**Crystals that contain titanium: Fermi velocity and density**

The data set covers 7 crystals that contain titanium. For each of them the table gives the Fermi velocity and density, calculated with PBE in VASP.

```
crystal  structure  mean Fermi velocity (×10⁵ m/s)  density (g/cm³)
TiS      rock salt                           5.262             4.33
HfTiSi2       R-3m                           4.025             6.60
TiAg        P4/nmm                           4.014             7.41
TiMoSe2      P-3m1                           3.503             7.37
TiAlRu2    Heusler                           3.296             8.16
TiPd          Pmma                           2.819             8.15
TiAlIr        I4mm                           2.313             9.78
```

I find the highest density for TiAlIr (9.78 g/cm³) and the lowest density for TiS (4.33 g/cm³). On the whole, a higher density goes with a lower Fermi velocity in this table. TiAg has a higher density than TiMoSe2 (7.41 g/cm³ against 7.37 g/cm³), yet its Fermi velocity is higher (4.014 ×10⁵ m/s against 3.503 ×10⁵ m/s).

The densities here are likely slightly too low, because PBE usually gives slightly larger volumes than those measured.